# Crystals that contain praseodymium and their calculated mean nearest-neighbour distance, density of states near the Fermi level, net spin moment per atom and degree of spin polarisation near the Fermi level

In this exercise we examine 8 crystals that contain praseodymium. The table reports their mean nearest-neighbour distance, density of states near the Fermi level, net spin moment per atom and degree of spin polarisation near the Fermi level, each calculated with PBE as implemented in the unnamed plane-wave code.

| crystal | mean nearest-neighbour distance (Å) | DOS within 0.2 eV of the Fermi level (states/eV per atom) | net moment per atom (μB) | degree of spin polarisation (%) |
|---|---|---|---|---|
| PrNi2Sb2 (I4/mmm) | 2.6907 | 1.9 | 0.468 | 76 |
| Pr2ZrCoO6 (Fm-3m) | 2.0986 | 1.7 | 0.500 | 99 |
| Pr2O3 (P-3m1) | 2.3761 | 1.9 | 0.800 | 100 |
| Pr3AlC (Pm-3m) | 2.6991 | 4.0 | 1.226 | 83 |
| Pr3GaC (Pm-3m) | 2.6860 | 3.9 | 1.235 | 84 |
| Pr3InC (Pm-3m) | 2.7318 | 4.0 | 1.246 | 85 |
| Pr3ZnC (Pm-3m) | 2.6970 | 4.1 | 1.421 | 75 |
| Pr3CdC (Pm-3m) | 2.7336 | 4.1 | 1.433 | 76 |

A general tendency may be observed here: the higher the density of states near the Fermi level, the larger, as a rule, the mean nearest-neighbour distance. The tendency does not hold in every case. Compare Pr3ZnC and Pr3InC: the former has the higher density of states near the Fermi level (4.1 states/eV per atom against 4.0 states/eV per atom), but its mean nearest-neighbour distance is smaller (2.6970 Å against 2.7318 Å). The mean nearest-neighbour distance ranges from 2.0986 Å for Pr2ZrCoO6 to 2.7336 Å for Pr3CdC.